Using UPET 0.3.1 with PET-OMat-S+D3(BJ), I obtained distance to the site's neighbours and change in volume per atom for 10 point defects in crystals that contain selenium. These are listed in the table.

\begin{tabular}{lrrrr}
\hline
crystal & crystal structure & defect & mean distance to neighbours (Å) & change in volume (\%) \\
\hline
Cd4Se3S & R3m & 25\% Au & 2.5398 & -3.199 \\
Ga4TeSe3 & P3m1 & Sb-doped, cell of 32 atoms & 2.6292 & -0.653 \\
InSe & P-6m2 & Si-doped, cell of 32 atoms & 2.4421 & -1.009 \\
Ga2In2Se3S & P3m1 & 12.5\% Pb & 2.7807 & 0.534 \\
W5Te4Se2S4 & Cm & 10\% Sb & 2.7083 & 2.817 \\
Ga2TeSe & R3m & 7.69\% As, −0.5\% biaxial strain in the (0001) plane & 2.4712 & -0.462 \\
ScSbTe2Se & R3m & 14.3\% P & 2.5474 & -1.448 \\
ZrHf2Se3S3 & P3m1 & 12.5\% Nb & 2.5669 & -1.421 \\
ZnSe2 & Pa-3 & I-doped, cell of 24 atoms & 2.7957 & 2.223 \\
Cd2TeSe & Cm & 16.7\% Sb & 2.7431 & 1.675 \\
\hline
\end{tabular}

The largest change in volume per atom in the table belongs to W5Te4Se2S4 with 10% Sb (2.817 %), the smallest to Cd4Se3S with 25% Au (-3.199 %). Sorting by change in volume per atom shows a tendency: the crystals with a larger change in volume per atom mostly have a larger distance to the site's neighbours. An exception is Ga2TeSe with 7.69% As: its change in volume per atom (-0.462 %) is larger than that of ZrHf2Se3S3 with 12.5% Nb (-1.421 %), yet its distance to the site's neighbours (2.4712 Å) is smaller than that of ZrHf2Se3S3 with 12.5% Nb (2.5669 Å).